**Overview of density of states near the Fermi level, work function, band gap and surface energy in films with (11-20) faces that contain tin**

Below are the density of states near the Fermi level, work function, band gap and surface energy of 11 films with (11-20) faces that contain tin. All values come from PBEsol calculations run in Quantum ESPRESSO.

```
crystal            crystal structure    film  DOS within 0.2 eV of the Fermi level (states/eV per atom)  work function (eV)  band gap (eV)  surface energy (J/m²)
CoAg2Sn2(11-20)                P-6m2   6.6 Å                                                        0.7               4.515            0.0                    1.1
LiSn2As2(11-20)                 R-3m   8.0 Å                                                        0.3               4.096            0.0                    0.6
Mg2ZnNiSn2(11-20)                R3m   6.5 Å                                                        0.5               4.163            0.0                    1.0
Li2CdGe2Sn(11-20)                R3m   6.7 Å                                                        0.4               4.221            0.0                    0.6
AlAu2Sn(11-20)                 P-6m2   6.1 Å                                                        0.4               4.452            0.0                    0.9
SnC(11-20)                      P3m1   5.3 Å                                                        0.4               4.383            0.0                    1.0
Nb2CoCuSn2(11-20)               P3m1   4.3 Å                                                        1.0               4.402            0.0                    1.5
HfSn(11-20)                     R-3m  11.2 Å                                                        0.9               3.632            0.0                    1.3
CuPtSn2(11-20)                 P-3m1   6.2 Å                                                        0.5               4.360            0.0                    1.1
CoCuSn2(11-20)                 P-3m1   6.0 Å                                                        0.7               4.449            0.0                    1.3
SnGeSiC(11-20)                   R3m   5.6 Å                                                        0.4               4.833            0.0                    1.2
```

A mean surface energy of 1.3 J/m² is found for the 3 crystals that contain copper. The other crystals average 1.0 J/m². Crystals with a higher density of states near the Fermi level tend to have a higher surface energy as well, though not without exception. Compare Mg2ZnNiSn2(11-20) and SnGeSiC(11-20): the density of states near the Fermi level is 0.5 states/eV per atom for Mg2ZnNiSn2(11-20) and 0.4 states/eV per atom for SnGeSiC(11-20), so Mg2ZnNiSn2(11-20) has the higher density of states near the Fermi level. Its surface energy is nevertheless lower, at 1.0 J/m² against 1.2 J/m².